## Computed maximum atomic spin moment, change in volume per atom and distance to the site's neighbours for point defects in crystals that contain copper

Calculations with the unnamed code at the PBEsol level yielded the maximum atomic spin moment, change in volume per atom and distance to the site's neighbours reported below for 10 point defects in crystals that contain copper.

| crystal | crystal structure | defect | max. spin moment of an atom (μB) | change in volume (%) | mean distance to neighbours (Å) |
|---|---|---|---|---|---|
| Cu3Sn | P6_3/mmc | 16.7% Mn | 3.351 | 1.831 | 2.7037 |
| BaCu3O4 | Cmmm | Au-doped, cell of 32 atoms | 0.303 | 1.351 | 2.0102 |
| CoCuAg | P3m1 | 11.1% Mn | 3.480 | 1.022 | 2.6774 |
| Co2Cu | P2/m | 25% Pd | 1.720 | 3.267 | 2.5230 |
| LaCuO2 | R-3m | 25% Cd | 0.132 | 3.278 | 2.0840 |
| Cu3PSe4 | I-42m | Mo-doped, cell of 40 atoms | 0.539 | 0.703 | 2.3773 |
| MnCuSb | half-Heusler | Bi-doped, cell of 24 atoms | 3.808 | 1.168 | 2.6477 |
| LuCu2O4 | I4_1/a | Zn-doped, cell of 28 atoms | 0.343 | 0.647 | 1.9885 |
| InCuSe2 | I-42d | 10% Ni | 0.574 | −0.254 | 2.3206 |
| CuAu | P4/mmm | Co-doped, cell of 32 atoms | 1.610 | −0.096 | 2.7160 |

Across the table, the maximum atomic spin moment generally follows the distance to the site's neighbours: where the distance to the site's neighbours is larger, the maximum atomic spin moment is usually larger too. This trend does not hold for every pair, however. Of Co-doped CuAu and Bi-doped MnCuSb, Co-doped CuAu has the larger distance to the site's neighbours (2.7160 Å against 2.6477 Å), yet its maximum atomic spin moment (1.610 μB) is smaller than that of Bi-doped MnCuSb (3.808 μB). A further exception concerns LaCuO2 with 25% Cd and Zn-doped LuCu2O4: although LaCuO2 with 25% Cd has the larger distance to the site's neighbours (2.0840 Å against 1.9885 Å), its maximum atomic spin moment of 0.132 μB is smaller than the 0.343 μB found for Zn-doped LuCu2O4.